The 6 crystals of space group P-62m that contain boron in the table were treated with LDA in CP2K, and their lattice parameter a and band gap are given as calculated.

| crystal | a (Å) | band gap (eV) |
|---|---|---|
| AlB5N6 | 4.493 | 3.72 |
| AlBN2 | 4.841 | 2.38 |
| B6PN5 | 4.530 | 0.95 |
| Ni6Sn2B | 6.382 | 0.00 |
| Ni6Si2B | 6.005 | 0.00 |
| Ni6BAs2 | 5.966 | 0.00 |

A mean band gap of 0.00 eV is found for the 3 crystals that contain nickel, compared with 2.35 eV for all others. Crystals with a larger band gap tend to have a smaller lattice parameter a. AlBN2 is an exception: its band gap is larger than that of B6PN5 (2.38 eV against 0.95 eV), yet its lattice parameter a is larger (4.841 Å against 4.530 Å).